For 12 crystals that contain phosphorus, the estimated Vickers hardness and Debye temperature were calculated at the MACE-MPA-0 level using MACE 0.3.16. The results are collected in the following table.

| crystal | estimated Vickers hardness (GPa) | elastic Debye temperature (K) |
|---|---|---|
| In4SbP3 (I-42m) | 3.62 | 242 |
| In3AsP2 (P3m1) | 3.85 | 254 |
| Al2Ga2Sb3P (Amm2) | 4.13 | 272 |
| GaIn3P4 (Amm2) | 4.65 | 300 |
| AlIn2P3 (I-4m2) | 5.31 | 342 |
| Ga3BP3N (Amm2) | 5.47 | 384 |
| Ga3AsP2 (P3m1) | 6.23 | 364 |
| Al2Ga3InP6 (C2) | 6.24 | 404 |
| GaBPN (P3m1) | 9.02 | 537 |
| Al3BP2N2 (P-4m2) | 10.60 | 693 |
| AlB2PN2 (I-4m2) | 13.69 | 837 |
| B3PN2 (Cmc2_1) | 16.23 | 969 |

The highest estimated Vickers hardness in the table belongs to B3PN2, with 16.23 GPa. The lowest belongs to In4SbP3, with 3.62 GPa. Crystals with a higher estimated Vickers hardness tend to have a higher Debye temperature as well.

The trend does not hold for every pair. Ga3AsP2 has the higher estimated Vickers hardness (6.23 GPa against 5.47 GPa), yet its Debye temperature is lower than that of Ga3BP3N (364 K against 384 K). Split the table into the 5 crystals that contain boron and the rest. The mean estimated Vickers hardness is 11.00 GPa for the first group and 4.86 GPa for the second.